The density and volume per atom of the 9 crystals of space group P6/mmm in the following table are calculated values, obtained with PBE as implemented in VASP. The mean atomic mass listed in the table is not a result of the calculations but follows directly from the chemical formula. Because PBE usually overestimates volumes slightly, the densities it gives are slightly lower than measured.

```
crystal  mean atomic mass (u)  density (g/cm³)  volume per atom (Å³)
PtTe2                   150.1            10.54                  23.6
Sn2Te                   121.7             6.66                  30.4
NdMo                    120.1             6.37                  31.3
Sr2Br                    85.0             2.88                  49.1
Na2Hg                    82.2             5.04                  27.1
Mg3ZrN3                  29.5             3.28                  14.9
NbC4                     28.2             3.44                  13.6
TiH                      24.4             3.25                  12.5
NaMoH4                   20.5             4.07                   8.4
```

Of all the crystals in the table, Sr2Br shows the largest volume per atom (49.1 Å³) and NaMoH4 the smallest (8.4 Å³). There is a general tendency for the volume per atom to be larger in crystals whose mean atomic mass is higher. PtTe2 and Sr2Br go against this: PtTe2 has the higher mean atomic mass of the two (150.1 u against 85.0 u), yet its volume per atom is smaller (23.6 Å³ against 49.1 Å³).